**Table of change in volume per atom and maximum gap near the Fermi level, point defects in crystals that contain gallium**

This table covers 8 point defects in crystals that contain gallium. The columns give change in volume per atom and maximum gap near the Fermi level, calculated with r2SCAN in VASP.

| crystal | crystal structure | defect | change in volume (%) | max. gap near the Fermi level (eV) |
|---|---|---|---|---|
| AlGa3Sb4 | P-43m | Sn-doped, cell of 32 atoms | 2.32 | 0.45 |
| Al4Ga2Sb3As3 | Cm | 16.7% Se | -1.21 | 0.75 |
| GaAlSb2 | Cm | 6.25% Si | -1.68 | 0.92 |
| Al3GaSb4 | R3m | Si-doped, cell of 32 atoms | -1.59 | 0.95 |
| Sc4Ga2InN7 | I4mm | 14.3% O | 1.19 | 1.05 |
| AlGaIn2P4 | P-4m2 | 25% Sn | 0.93 | 1.45 |
| Al2GaAs2P | Cm | 25% Te | 3.04 | 1.60 |
| GaAlN2 | Cm | 25% Si | -0.73 | 3.46 |

Al2GaAs2P with 25% Te has the largest change in volume per atom in the table, 3.04 %. The smallest change in volume per atom belongs to GaAlSb2 with 6.25% Si, with -1.68 %. The maximum gap near the Fermi level and the change in volume per atom show no clear relation in this table. The crystals that contain antimony number 4. Their change in volume per atom is -0.54 % on average, against 1.11 % for the others.